# Effective electron mass, band gap, density and mean nearest-neighbour distance of crystals of four elements

Below are the effective electron mass, band gap, density and mean nearest-neighbour distance of 8 crystals of four elements. They were calculated with PBE+D3(BJ). The program was CP2K.

| crystal | electron mass (mₑ) | band gap (eV) | density (g/cm³) | mean nearest-neighbour distance (Å) |
|---|---|---|---|---|
| Si2GeSnO8 (P1) | 0.694 | 3.207 | 3.167 | 1.703 |
| BaSrCl2F2 (Imma) | 0.562 | 5.649 | 4.239 | 2.743 |
| Si3Ge2SnN8 (Pm) | 0.388 | 2.627 | 4.538 | 1.781 |
| Al5SbAs2P2 (R3m) | 0.327 | 0.328 | 3.389 | 2.424 |
| SrCuBiSe3 (Cmcm) | 0.250 | 1.284 | 6.707 | 2.675 |
| Ca4SbPO (I4mm) | 0.227 | 1.138 | 3.333 | 2.575 |
| AlInCdO4 (R3m) | 0.217 | 0.961 | 6.039 | 2.005 |
| CdHgPCl (Pmm2) | 0.169 | 1.009 | 5.604 | 2.529 |

The largest effective electron mass belongs to Si2GeSnO8. The smallest effective electron mass belongs to CdHgPCl. As a rule, a larger effective electron mass goes with a larger band gap in this table. Compare Al5SbAs2P2 with Ca4SbPO. The effective electron mass is larger for Al5SbAs2P2 (0.327 mₑ against 0.227 mₑ). The band gap is smaller for Al5SbAs2P2 (0.328 eV against 1.138 eV). This runs against the tendency. Consider the 3 crystals that contain phosphorus. Their effective electron mass has a mean of 0.241 mₑ. The other crystals have a mean effective electron mass of 0.422 mₑ.